Nickel vacancies in crystals that contain nickel: density of states near the Fermi level, maximum shift of a host atom, defect formation energy and outward shift of the neighbours from calculations

What you see in the table are the density of states near the Fermi level, maximum shift of a host atom, defect formation energy and outward shift of the neighbours of 13 nickel vacancies in crystals that contain nickel, calculated with PBEsol using VASP.

```
crystal   crystal structure                                                                  defect  DOS within 0.4 eV of the Fermi level (states/eV per atom)  max. shift of a host atom (Å)  defect formation energy (eV)  mean outward shift of neighbours (Å)
Ni2Si                  Pnma                              Ni vacancy (site 1 of 2), cell of 23 atoms                                                      0.416                          0.073                           0.4                                 -0.02
Al3Ni2                P-3m1                                            Ni vacancy, cell of 29 atoms                                                      0.298                          0.081                           0.5                                  0.00
KIn9Ni2              P6/mmm                                            Ni vacancy, cell of 23 atoms                                                      0.380                          0.167                           0.8                                 -0.17
NiCuPt         half-Heusler                                            Ni vacancy, cell of 23 atoms                                                      1.301                          0.163                           0.8                                 -0.16
ZnNi2Cu             Heusler                                            Ni vacancy, cell of 31 atoms                                                      0.517                          0.108                           1.0                                 -0.09
Ni3N                 P6_322                                            Ni vacancy, cell of 23 atoms                                                      0.710                          0.058                           1.0                                  0.04
AlNi              CsCl type                                            Ni vacancy, cell of 31 atoms                                                      0.425                          0.046                           1.2                                 -0.05
Co3NiSi4                 R3                                            Ni vacancy, cell of 31 atoms                                                      0.347                          0.099                           1.3                                 -0.04
ZrZnNi4               F-43m                                            Ni vacancy, cell of 23 atoms                                                      0.698                          0.074                           1.7                                 -0.06
HfAlNi                P-62m                              Ni vacancy (6-fold site), cell of 26 atoms                                                      0.528                          0.262                           1.7                                 -0.19
Al4Ni                  I4/m                                            Ni vacancy, cell of 29 atoms                                                      0.410                          0.089                           1.8                                  0.01
FeNi                   R-3m                                            Ni vacancy, cell of 31 atoms                                                      1.116                          0.038                           2.1                                 -0.02
NiSi2                I4/mmm  Ni vacancy, −0.75% biaxial strain in the (001) plane, cell of 23 atoms                                                      0.286                          0.109                           2.4                                 -0.09
```

If you scan the outward shift of the neighbours column, the top value belongs to the Ni vacancy in Ni3N with 0.04 Å and the bottom value to the Ni vacancy in HfAlNi with -0.19 Å. The maximum shift of a host atom and the outward shift of the neighbours mostly pull in opposite directions here. Where the maximum shift of a host atom is larger, the outward shift of the neighbours is usually smaller. One pair that breaks the pattern is the Ni vacancy in Al4Ni and the Ni vacancy in AlNi. The maximum shift of a host atom of the Ni vacancy in Al4Ni is 0.089 Å and that of the Ni vacancy in AlNi is 0.046 Å, yet the outward shift of the neighbours of the Ni vacancy in Al4Ni, 0.01 Å, is larger than the -0.05 Å of the Ni vacancy in AlNi.

The energies refer to neutral defects, where atoms are exchanged with the pure elements.